The formation energy and volume per atom shown for these 13 crystals that contain neodymium are calculated values, obtained with PBE in VASP.

| crystal | structure | formation energy (eV/atom) | volume per atom (Å³) |
|---|---|---|---|
| Nd2Mn4Ni13 | R3m | -0.161 | 13.4 |
| Nd2Al3Fe4C3 | Cmcm | -0.164 | 13.8 |
| Nd2Mn6Rh6P7 | P-1 | -0.760 | 14.1 |
| NdAl8Co4 | I4/mmm | -0.483 | 14.6 |
| NdFe4As12 | Im-3 | -0.375 | 17.1 |
| NdCoSi4 | Cmmm | -0.180 | 17.8 |
| NdMnCuSn2 | P4/nmm | -0.325 | 21.9 |
| Nd3MnGaS7 | P6_3 | -1.843 | 22.3 |
| Nd2CrAl3 | P6_3/mmc | -0.213 | 22.9 |
| Nd3Ni3Bi4 | I-43d | -0.587 | 24.0 |
| NdCrSb3 | Pbcm | -0.461 | 25.1 |
| Nd22MnOs7 | Fm-3m | 0.052 | 27.1 |
| Nd6InNi2 | Immm | -0.266 | 28.1 |

No clear link between formation energy and volume per atom emerges from these rows. Of all the crystals listed, Nd6InNi2 has the largest volume per atom (28.1 Å³) and Nd2Mn4Ni13 the smallest volume per atom (13.4 Å³).

With PBE, crystals usually come out slightly too large, so their densities are slightly too low.